The table lists the maximum gap near the Fermi level, maximum shift of a host atom and outward shift of the neighbours of 17 selenium vacancies in crystals that contain selenium, as calculated with PBE+D3(BJ) in VASP.

\begin{tabular}{lrrrrr}
\hline
crystal & crystal structure & defect & max. gap near the Fermi level (eV) & max. shift of a host atom (Å) & mean outward shift of neighbours (Å) \\
\hline
W4Se3S5 & P3m1 & Se vacancy (site 3 of 3), cell of 35 atoms & 0.806 & 0.09 & -0.079 \\
In2SeS & P-6m2 & Se vacancy, cell of 31 atoms & 0.549 & 0.28 & -0.273 \\
W4TeSe7 & P3m1 & Se vacancy (site 5 of 7), cell of 35 atoms & 0.549 & 0.14 & -0.120 \\
W3MoSe8 & Pmm2 & Se vacancy (site 1 of 4), cell of 23 atoms & 0.547 & 0.10 & -0.079 \\
WMoTeSe3 & P3m1 & Se vacancy (site 3 of 3), cell of 23 atoms & 0.440 & 0.07 & -0.057 \\
Ga4Se3S & P3m1 & Se vacancy (site 3 of 3), −2.4\% biaxial strain in the (0001) plane, cell of 31 atoms & 0.427 & 0.25 & -0.236 \\
Se5S & C2 & Se vacancy (site 3 of 3), cell of 35 atoms & 0.403 & 0.15 & -0.148 \\
WMo3Se4S4 & P3m1 & Se vacancy (site 3 of 4), cell of 35 atoms & 0.360 & 0.07 & -0.058 \\
WMoSe4 & P-6m2 & Se vacancy (next to 3 Mo), −1.2\% biaxial strain in the (0001) plane, cell of 23 atoms & 0.300 & 0.06 & -0.049 \\
In4TeSe2S & P3m1 & Se vacancy (site 1 of 2), cell of 31 atoms & 0.299 & 0.27 & -0.264 \\
Mo4Se7S & P3m1 & Se vacancy (site 6 of 7), cell of 35 atoms & 0.297 & 0.04 & -0.028 \\
Ga8Se7S & P1 & Se vacancy (site 6 of 7), cell of 31 atoms & 0.291 & 0.22 & -0.208 \\
ScSb3Te2Se4 & R3m & Se vacancy (next to 3 Sb and 3 Sc), cell of 29 atoms & 0.271 & 0.33 & 0.002 \\
GaIn3TeSe3 & P3m1 & Se vacancy (site 1 of 3), cell of 31 atoms & 0.268 & 0.27 & -0.271 \\
BiSb3Te3Se3 & R3m & Se vacancy (next to 6 Sb), cell of 29 atoms & 0.253 & 0.29 & -0.131 \\
Mo2SeS3 & P3m1 & Se vacancy, cell of 23 atoms & 0.231 & 0.06 & -0.045 \\
TeSe & P3\_221 & Se vacancy, cell of 23 atoms & 0.228 & 2.31 & -1.156 \\
\hline
\end{tabular}

The maximum shift of a host atom is mostly smaller where the outward shift of the neighbours is larger. Against this trend, the maximum shift of a host atom of the Se vacancy in ScSb3Te2Se4 (0.33 Å) is larger than that of the Se vacancy in W4TeSe7 (0.14 Å), even though the outward shift of the neighbours of the Se vacancy in ScSb3Te2Se4 (0.002 Å) is larger than that of the Se vacancy in W4TeSe7 (-0.120 Å). Among the crystals listed, the Se vacancy in TeSe has the largest maximum shift of a host atom, at 2.31 Å, and the Se vacancy in Mo4Se7S the smallest, at 0.04 Å.